Summary of mean nearest-neighbour distance and density for crystals of space group P422

Calculations with PBE in GPAW 26.7.0 were carried out for 11 crystals of space group P422, and the resulting mean nearest-neighbour distance and density are collected below. Unlike the other values, the mean atomic mass was not calculated but taken from the formula. Whether each of these crystals can actually be made is not established by such calculations, and some exist only on paper.

```
crystal     mean nearest-neighbour distance (Å)  mean atomic mass (u)  density (g/cm³)
ZrMoS8                                    2.253                 44.37             3.82
ZrHfNb2O8                                 2.011                 48.63             7.24
Al8Co2NiPt                                2.471                 48.96             5.50
Nb8FeCoSi2                                2.569                 76.18             7.86
TaVSe8                                    2.593                 86.37             6.38
ZrWSe8                                    2.587                 90.68             6.41
In8CoCuPd2                                2.773                104.49             8.53
ZrMoTe8                                   2.869                120.80             6.62
TiWTe8                                    2.844                125.25             7.03
TaWTe8                                    2.848                138.56             7.65
Hf8AlGa3                                  2.800                138.67            11.45
```

On the whole, the mean atomic mass is higher where the mean nearest-neighbour distance is larger, although the tendency is not strict. An exception is seen for ZrMoTe8 and Hf8AlGa3: ZrMoTe8 has the larger mean nearest-neighbour distance of the two (2.869 Å against 2.800 Å), yet its mean atomic mass is lower (120.80 u against 138.67 u). The mean nearest-neighbour distance is largest for ZrMoTe8, with 2.869 Å, and smallest for ZrHfNb2O8, with 2.011 Å.